## Table: band gap on the k-point mesh, volume per atom and net spin moment per atom of crystals of three elements

For 10 crystals of three elements, the band gap on the k-point mesh, volume per atom and net spin moment per atom were calculated with PBE+U using VASP, and the results are collected in the table below. Gaps under 0.1 eV are given as zero.

```json
[
  {"crystal": "Gd3Y2Zn2", "structure": "P6_3/mmc", "gap on the k-point mesh (eV)": 0.00, "volume per atom (Å³)": 27.81, "net moment per atom (μB)": 3.37},
  {"crystal": "Rb3CrO3", "structure": "P2_13", "gap on the k-point mesh (eV)": 1.06, "volume per atom (Å³)": 25.17, "net moment per atom (μB)": 0.43},
  {"crystal": "EuPd4Si4", "structure": "I4/m", "gap on the k-point mesh (eV)": 0.00, "volume per atom (Å³)": 18.37, "net moment per atom (μB)": 0.79},
  {"crystal": "EuMn4P12", "structure": "Im-3", "gap on the k-point mesh (eV)": 0.00, "volume per atom (Å³)": 14.86, "net moment per atom (μB)": 0.07},
  {"crystal": "HfCrF7", "structure": "P2_1", "gap on the k-point mesh (eV)": 3.32, "volume per atom (Å³)": 14.80, "net moment per atom (μB)": 0.33},
  {"crystal": "CdFeF5", "structure": "P2_1/c", "gap on the k-point mesh (eV)": 3.61, "volume per atom (Å³)": 14.64, "net moment per atom (μB)": 0.00},
  {"crystal": "CdCoO2", "structure": "Pbam", "gap on the k-point mesh (eV)": 0.41, "volume per atom (Å³)": 13.19, "net moment per atom (μB)": 0.00},
  {"crystal": "Li3MnF7", "structure": "R3m", "gap on the k-point mesh (eV)": 1.79, "volume per atom (Å³)": 13.14, "net moment per atom (μB)": 0.27},
  {"crystal": "Mg4Fe2O7", "structure": "Cmce", "gap on the k-point mesh (eV)": 2.47, "volume per atom (Å³)": 10.68, "net moment per atom (μB)": 0.00},
  {"crystal": "InCo7O12", "structure": "Im-3", "gap on the k-point mesh (eV)": 0.69, "volume per atom (Å³)": 9.15, "net moment per atom (μB)": 0.10}
]
```

If the crystals are compared in pairs, the one with the larger volume per atom usually also has the larger net spin moment per atom. CdFeF5 and InCo7O12 go against this tendency. The volume per atom is larger for CdFeF5 (14.64 Å³) than for InCo7O12 (9.15 Å³), whereas the net spin moment per atom of CdFeF5, 0.00 μB, is smaller than that of InCo7O12, 0.10 μB.